## Computed Poisson's ratio and minimum optical phonon frequency for a set of crystals of space group C2/m

Calculated values of Poisson's ratio and minimum optical phonon frequency are reported here for 10 crystals of space group C2/m. They were obtained with UPET 0.3.1 at the PET-OMat-S+D3(BJ) level.

| crystal | Poisson's ratio | min. optical phonon at Γ (cm⁻¹) |
|---|---|---|
| Ag2BiPS4 | 0.3612 | −260 |
| ZrSnN2Cl2 | 0.3499 | 52 |
| CdHgCl4 | 0.3327 | 35 |
| ZrHfN2Cl2 | 0.2965 | 112 |
| Sb4Te5Se | 0.2825 | 45 |
| Sb4Te3Se3 | 0.2760 | 53 |
| Sb6Te8S | 0.2532 | 35 |
| InSbS | 0.2527 | 45 |
| Na2GaCoO4 | 0.2335 | 182 |
| WMoTe4 | 0.2203 | 28 |

Across the table, the Poisson's ratio is highest for Ag2BiPS4 (0.3612) and lowest for WMoTe4 (0.2203). The minimum optical phonon frequency and the Poisson's ratio do not appear to be correlated in any obvious way for these crystals. With a minimum optical phonon frequency of 52 cm⁻¹ for ZrSnN2Cl2 and 53 cm⁻¹ for Sb4Te3Se3, the two crystals are almost equal in this respect, but the Poisson's ratio is 0.3499 for ZrSnN2Cl2 and 0.2760 for Sb4Te3Se3. Negative values in this table denote imaginary phonon frequencies, which indicate that the structure is not stable in this form.